Calculated maximum gap near the Fermi level and distance to the site's neighbours of tellurium-doped crystals

Each row of the table corresponds to one of 10 tellurium-doped crystals and gives its maximum gap near the Fermi level and distance to the site's neighbours. The values were calculated with PBE using GPAW.

```
crystal	crystal structure	defect	max. gap near the Fermi level (eV)	mean distance to neighbours (Å)
CsBr	I4/mmm	Te-doped, −1.5% biaxial strain in the (001) plane, cell of 32 atoms	3.0	3.782
K4I3Cl	Pm-3m	Te-doped, cell of 32 atoms	2.7	3.762
TlI	rock salt	Te-doped, cell of 32 atoms	1.8	3.358
NaAgCl2	P2/m	Te-doped, cell of 24 atoms	1.5	2.901
SiGeSe2S2	C2	Te-doped, cell of 36 atoms	1.5	2.546
Al5Sb2As3	C2	Te-doped, cell of 30 atoms	1.4	2.760
GaInSeS	–	Te-doped, sheet, cell of 36 atoms	1.2	2.800
BAs	wurtzite	Te-doped, cell of 36 atoms	1.0	2.243
Al3SbAs2	P3m1	Te-doped, cell of 24 atoms	0.6	2.757
MnZn5Se6	Pmm2	Te-doped, cell of 24 atoms	0.3	2.661
```

- Among the crystals listed, the largest maximum gap near the Fermi level belongs to Te-doped CsBr (3.0 eV) and the smallest maximum gap near the Fermi level to Te-doped MnZn5Se6 (0.3 eV).
- A larger distance to the site's neighbours mostly goes together with a larger maximum gap near the Fermi level in this set, with some exceptions.
- One departure from this trend is Te-doped GaInSeS: its distance to the site's neighbours of 2.800 Å is larger than that of Te-doped SiGeSe2S2 (2.546 Å), yet its maximum gap near the Fermi level, 1.2 eV, is smaller than the 1.5 eV of Te-doped SiGeSe2S2.
- The crystals Te-doped MnZn5Se6 and Te-doped BAs likewise depart from the tendency. Although Te-doped MnZn5Se6 has the larger distance to the site's neighbours of the two, 2.661 Å against 2.243 Å for Te-doped BAs, it shows the smaller maximum gap near the Fermi level, 0.3 eV against 1.0 eV.